For 6 crystals of space group Pnnm that contain phosphorus, the lattice parameter b, mean nearest-neighbour distance and density were obtained from PET-OMat-S calculations carried out in UPET 0.3.1, and the results are compiled below. The mean atomic mass column is determined by the formula of each crystal, not by the calculations.

```
crystal,mean atomic mass (u),b (Å),mean nearest-neighbour distance (Å),density (g/cm³)
OsP2,84.1,5.95,2.297,9.334
NiP2,40.2,5.50,2.225,4.793
FeP2,39.3,5.64,2.242,5.142
WP2O8,34.0,8.17,1.574,4.000
P2TeO8,28.9,7.75,1.586,3.719
MoP2O8,26.0,8.14,1.572,3.100
```

- Among the crystals listed, WP2O8 exhibits the largest lattice parameter b, at 8.17 Å, while NiP2 exhibits the smallest, at 5.50 Å.
- Crystals with a larger lattice parameter b tend to show a smaller mean nearest-neighbour distance.
- One counterexample is found in OsP2, whose lattice parameter b is larger than that of NiP2 (5.95 Å against 5.50 Å) while its mean nearest-neighbour distance is larger (2.297 Å against 2.225 Å).
- For the 3 crystals that contain oxygen, the lattice parameter b averages 8.02 Å, against 5.70 Å for all other entries.